## Point defects in crystals that contain carbon, computed maximum atomic spin moment and maximum gap near the Fermi level

For 14 point defects in crystals that contain carbon, maximum atomic spin moment and maximum gap near the Fermi level were computed. The method was PBEsol, and the program was GPAW. The table shows the results.

| crystal | crystal structure | defect | max. spin moment of an atom (μB) | max. gap near the Fermi level (eV) |
|---|---|---|---|---|
| HfSiC2 | P3m1 | La-doped, cell of 48 atoms | 0.200 | 0.33 |
| Na2PdC2 | P-3m1 | Pd-on-Na antisite, −2% biaxial strain in the (0001) plane, cell of 30 atoms | 0.289 | 0.40 |
| TiSiC2 | P3m1 | P-doped, cell of 48 atoms | 0.088 | 0.51 |
| SiC | wurtzite | C interstitial, cell of 37 atoms | 0.210 | 0.52 |
| CsBC7 | Amm2 | B vacancy, cell of 35 atoms | 0.203 | 0.52 |
| Si5SnC6 | P3m1 | Si vacancy (site 3 of 5), cell of 47 atoms | 0.052 | 0.55 |
| Si4SnC5 | Cm | Si vacancy (site 1 of 4), cell of 29 atoms | 0.198 | 0.57 |
| SiC3 | R3m | C vacancy (next to 4 C), −0.75% biaxial strain in the (0001) plane, cell of 27 atoms | 0.176 | 0.61 |
| CuCSN | R3m | Mn-doped, cell of 32 atoms | 3.234 | 0.82 |
| BaCSNCl | P2_1/m | 25% As | 0.194 | 1.40 |
| C | P6_3/mmc | H interstitial, cell of 49 atoms | 0.200 | 1.46 |
| ZnCO3 | R-3c | Zn-on-C antisite, cell of 40 atoms | 0.249 | 3.30 |
| CaCO3 | R-3c | 25% Al | 0.192 | 4.02 |
| CO2 | P4_12_12 | 25% B | 0.091 | 6.59 |

Sorting by maximum gap near the Fermi level gives no clear order in the maximum atomic spin moment. The maximum atomic spin moment is largest for Mn-doped CuCSN (3.234 μB) and smallest for the Si vacancy in Si5SnC6 (0.052 μB).